The table lists the Fermi velocity, density of states near the Fermi level and elastic constant C33 of 6 elemental crystals, calculated with PBE in GPAW 26.7.0.

```
crystal	mean Fermi velocity (×10⁵ m/s)	DOS within 0.2 eV of the Fermi level (states/eV per atom)	C33 (GPa)
Ca (P6_3/mmc)	2.98	1.33	40
Ca (I4/mmm)	3.25	1.47	19
Na (I4/mmm)	10.68	0.46	9
Cu (fcc)	10.90	0.30	175
Hg (R-3m)	11.13	0.29	12
Ga (I4/mmm)	15.76	0.40	51
```

Cu has the highest elastic constant C33, 175 GPa, and Na the lowest, 9 GPa. The Fermi velocity does not follow the elastic constant C33 in any clear way here.